The table lists the Debye temperature, bulk modulus, band gap and shear modulus of 7 crystals of space group Pm-3m that contain bromine, calculated with r2SCAN in GPAW.

```
crystal   elastic Debye temperature (K)  bulk modulus (GPa)  band gap (eV)  shear modulus (GPa)
Ca3AsBr3                          289.0               38.36           2.03                25.59
Li4BrCl3                          381.4               33.50           6.83                22.81
Sr3AsBr3                          232.8               32.67           1.90                20.84
Li4Br3Cl                          306.2               29.89           6.13                20.07
NaLi3Br4                          264.8               26.45           5.50                17.25
Li4I3Br                           222.3               24.44           4.93                15.65
Na3LiBr4                          239.3               23.77           5.11                14.71
```

A larger band gap mostly goes with a higher Debye temperature. Compared with Ca3AsBr3, Na3LiBr4 has a larger band gap, 5.11 eV against 2.03 eV, and nevertheless a lower Debye temperature, 239.3 K against 289.0 K. The highest Debye temperature belongs to Li4BrCl3 (381.4 K), the lowest to Li4I3Br (222.3 K).